The table lists 12 crystals that contain chromium with their Debye temperature, maximum zone-centre phonon frequency without LO shift and elastic constant C11. We calculated these values with PET-OMat-S, using UPET. Unlike the other columns, the mean atomic mass comes from the formula.

| crystal | structure | elastic Debye temperature (K) | max. phonon at Γ, no LO shift (cm⁻¹) | mean atomic mass (u) | C11 (GPa) |
|---|---|---|---|---|---|
| CrFe3 | R-3m | 417.60 | 244 | 54.88 | 230.2 |
| Cr6GaPb | Pm-3 | 379.72 | 282 | 73.61 | 275.3 |
| GdCrGe3 | P6_3/mmc | 303.28 | 308 | 85.43 | 178.2 |
| MnCrGeP | P3m1 | 485.91 | 411 | 52.63 | 172.8 |
| TiV3Cr8 | P-4m2 | 453.19 | 454 | 51.39 | 299.2 |
| TiCrN2 | P4/mmm | 756.37 | 507 | 31.97 | 371.3 |
| HfCrN2 | P-3m1 | 525.86 | 516 | 64.62 | 371.1 |
| VCr4N5 | R-3m | 713.85 | 590 | 32.90 | 393.6 |
| Cr3W2N5 | P-6m2 | 549.87 | 592 | 59.37 | 424.4 |
| NbCrMo2C2 | P3m1 | 536.91 | 649 | 60.14 | 423.1 |
| Nb4CrCN4 | R3m | 593.83 | 665 | 49.17 | 384.0 |
| TiCrCN | R3m | 678.77 | 666 | 31.47 | 373.1 |

- The elastic constant C11 reaches its maximum of 424.4 GPa for Cr3W2N5. Its minimum, 172.8 GPa, belongs to MnCrGeP.
- A higher maximum zone-centre phonon frequency without LO shift usually goes with a higher elastic constant C11 in this set.
- An exception appears for TiCrCN and Cr3W2N5. Their maximum zone-centre phonon frequencies without LO shift are 666 cm⁻¹ and 592 cm⁻¹, so the maximum zone-centre phonon frequency without LO shift of TiCrCN is higher. Their elastic constants C11 are 373.1 GPa and 424.4 GPa, so the elastic constant C11 of TiCrCN is lower.
- The comparison of MnCrGeP with CrFe3 gives another counterexample. For MnCrGeP, the maximum zone-centre phonon frequency without LO shift is 411 cm⁻¹, and for CrFe3, it is 244 cm⁻¹. Despite the higher maximum zone-centre phonon frequency without LO shift, MnCrGeP has an elastic constant C11 of 172.8 GPa, which is lower than the 230.2 GPa of CrFe3.
- The mean elastic constant C11 is 386.2 GPa over the 6 crystals that contain nitrogen. It is 263.1 GPa over the remaining crystals.